# Films with (11-20) faces: work function and density of states near the Fermi level

Calculations with PBE in VASP 6.6.1 gave the work function and density of states near the Fermi level of 7 films with (11-20) faces, which are collected in the table. Before these calculations, the structures were relaxed with PBEsol, which is not the method used here.

```
crystal,crystal structure,film,work function (eV),DOS within 0.2 eV of the Fermi level (states/eV per atom)
Si13Sn2C5(11-20),–,"8 Å, Sn at the surface",4.045,0.267
MnNiSb2(11-20),–,"8 Å, Ni at the surface",4.730,0.766
Co2AsI(11-20),P-6m2,9.0 Å,4.545,1.018
Al2NiAg(11-20),R-3m,8.4 Å,4.280,0.520
MoC(11-20),WC type,10.1 Å,4.213,0.435
TaC(11-20),WC type,9.1 Å,4.109,0.550
In2AsP(11-20),R-3m,5.9 Å,4.563,0.764
```

The density of states near the Fermi level ranges from 0.267 states/eV per atom for Si13Sn2C5(11-20) to 1.018 states/eV per atom for Co2AsI(11-20). A larger work function mostly goes together with a higher density of states near the Fermi level in this table. An exception is found in MnNiSb2(11-20) and Co2AsI(11-20): the work function of MnNiSb2(11-20) is larger (4.730 eV against 4.545 eV), but its density of states near the Fermi level of 0.766 states/eV per atom is lower than the 1.018 states/eV per atom of Co2AsI(11-20). For the 3 entries that contain carbon, the mean density of states near the Fermi level comes to 0.417 states/eV per atom. The rest of the table averages 0.767 states/eV per atom.